Listed here are 12 crystals that contain iron with their formation energy and mean nearest-neighbour distance. The values come from calculations with PET-OMat-S, run in UPET. Unlike the other columns, the mean atomic mass requires no calculation beyond the formula.

| crystal | structure | formation energy (eV/atom) | mean nearest-neighbour distance (Å) | mean atomic mass (u) |
|---|---|---|---|---|
| FeW3 | R-3m | 0.16 | 2.6961 | 151.84 |
| FeNi | C2/m | −0.03 | 2.4579 | 57.27 |
| Fe2Te3 | P-31c | −0.06 | 2.5493 | 98.90 |
| MnFe2Co7Pt2 | Pmm2 | −0.06 | 2.5021 | 80.78 |
| FeRuSb4 | P2_12_12 | −0.11 | 2.5881 | 107.33 |
| MnFeNi2Ge2 | P-3m1 | −0.20 | 2.4291 | 62.24 |
| Fe2PdPt5 | I4/mmm | −0.20 | 2.7584 | 149.19 |
| MnFe3B2 | Fmm2 | −0.31 | 2.1433 | 40.68 |
| Fe2WB4 | Immm | −0.34 | 1.9422 | 48.40 |
| VFeNiSi | I-4m2 | −0.37 | 2.4592 | 48.39 |
| FeCoSi2 | P2_1 | −0.56 | 2.2879 | 42.74 |
| MnFeCo6Si8 | R3 | −0.57 | 2.2946 | 43.07 |

A larger mean nearest-neighbour distance goes, on the whole, with a higher mean atomic mass. Against the trend, VFeNiSi combines a larger mean nearest-neighbour distance than MnFeNi2Ge2 (2.4592 Å versus 2.4291 Å) with a lower mean atomic mass (48.39 u versus 62.24 u). In the comparison of FeCoSi2 with Fe2WB4, too, the tendency does not hold. With 2.2879 Å, FeCoSi2 has the larger mean nearest-neighbour distance of the two (Fe2WB4: 1.9422 Å), yet its mean atomic mass of 42.74 u is lower than the 48.40 u found for Fe2WB4.